# Calculated Fermi velocity and density of states near the Fermi level of crystals of two elements

Here we collect calculated Fermi velocity and density of states near the Fermi level for 12 crystals of two elements. The calculations used revPBE and were run in Elk 10.4.9. Structural relaxation was done beforehand with PBE. The mean atomic mass in the table is not a result of the calculations. It follows directly from the formula.

```
crystal	structure	mean Fermi velocity (×10⁵ m/s)	DOS within 0.2 eV of the Fermi level (states/eV per atom)	mean atomic mass (u)
ErSb	rock salt	0.43	8.351	145
YMg	CsCl type	3.09	1.275	57
GaRu	CsCl type	4.62	0.936	85
NbW	Cmmm	7.00	0.675	138
NiAs	NiAs type	5.23	0.602	67
ScIn3	Cu3Au type	5.72	0.525	97
ScGa3	Cu3Au type	5.95	0.465	64
TiN	rock salt	7.03	0.424	31
VB2	P6/mmm	4.83	0.412	24
ScAl3	Cu3Au type	7.24	0.325	31
TaC	rock salt	9.47	0.322	96
ZrRu	CsCl type	6.01	0.302	96
```

Crystals with a higher density of states near the Fermi level mostly have a lower Fermi velocity, though this is a tendency and not a strict rule. NbW and VB2 go against this trend. NbW has the higher density of states near the Fermi level of the two (0.675 states/eV per atom against 0.412 states/eV per atom), yet its Fermi velocity (7.00 ×10⁵ m/s) is higher than that of VB2 (4.83 ×10⁵ m/s). ErSb has the highest density of states near the Fermi level in the table (8.351 states/eV per atom), and ZrRu the lowest (0.302 states/eV per atom).